**The net spin moment per atom and density of states near the Fermi level of crystals of four elements from calculation**

For each of 6 crystals of four elements, the table gives the net spin moment per atom and density of states near the Fermi level as calculated with vdW-DF-cx in VASP 6.6.1. The geometries come from a prior relaxation carried out with r2SCAN.

| crystal | net moment per atom (μB) | DOS within 0.2 eV of the Fermi level (states/eV per atom) |
|---|---|---|
| CoCu2PbSe4 (I-42m) | 0.292 | 0.55 |
| HfTiCrN3 (Imm2) | 0.345 | 0.36 |
| HfCoCu2Se4 (I-42m) | 0.374 | 0.35 |
| Sr2HfRuO6 (C2/m) | 0.200 | 0.29 |
| TiCoCu2Se4 (I-42m) | 0.376 | 0.48 |
| CoCu2SnSe4 (I-42m) | 0.343 | 0.45 |

In this table, the net spin moment per atom and the density of states near the Fermi level show no clear relation.